## Calculated values: mean nearest-neighbour distance, surface energy and work function of films that contain titanium

Calculation setup: PBEsol, code VASP 6.6.1. The table gives mean nearest-neighbour distance, surface energy and work function for 12 films that contain titanium.

```
crystal            crystal structure    film  mean nearest-neighbour distance (Å)  surface energy (J/m²)  work function (eV)
ZrTi2N3(100)                    C2/m   6.5 Å                                 2.08                    1.3                 2.5
ZrTi4N5(001)                    I4/m   6.5 Å                                 2.05                    1.4                 2.8
TiN(110)                   rock salt   8.9 Å                                 2.03                    2.9                 3.1
HfTiC(010)                      Cmmm  11.5 Å                                 2.15                    2.7                 3.5
TiMoN(110)                    I4_1md   5.9 Å                                 1.96                    2.9                 3.6
ZrTiSi2(100)                  Pmn2_1   9.2 Å                                 2.50                    2.1                 3.7
Ti2Mo2CN(100)                   Imm2   6.3 Å                                 2.01                    2.2                 3.8
Ti2GaSeS2(100)                    C2   3.5 Å                                 2.44                    0.8                 4.1
Ti3Nb(100)                    I4/mmm   7.8 Å                                 2.68                    1.9                 4.2
MgTiNi2Bi2(11-20)                R3m   6.4 Å                                 2.52                    1.2                 4.3
TiSb2(101)                    I4/mcm   6.5 Å                                 2.76                    1.1                 4.4
TiW2(11-20)                CdI2 type   4.4 Å                                 2.55                    3.0                 4.6
```

There is a positive tendency between mean nearest-neighbour distance and work function. Where the mean nearest-neighbour distance is larger, the work function is mostly larger too. The tendency breaks for ZrTi2N3(100) and TiMoN(110). Although the mean nearest-neighbour distance of ZrTi2N3(100) (2.08 Å) is larger than that of TiMoN(110) (1.96 Å), the work function of ZrTi2N3(100) (2.5 eV) is smaller than that of TiMoN(110) (3.6 eV). The mean nearest-neighbour distance of TiSb2(101) is the largest in the set (2.76 Å), and that of TiMoN(110) is the smallest (1.96 Å).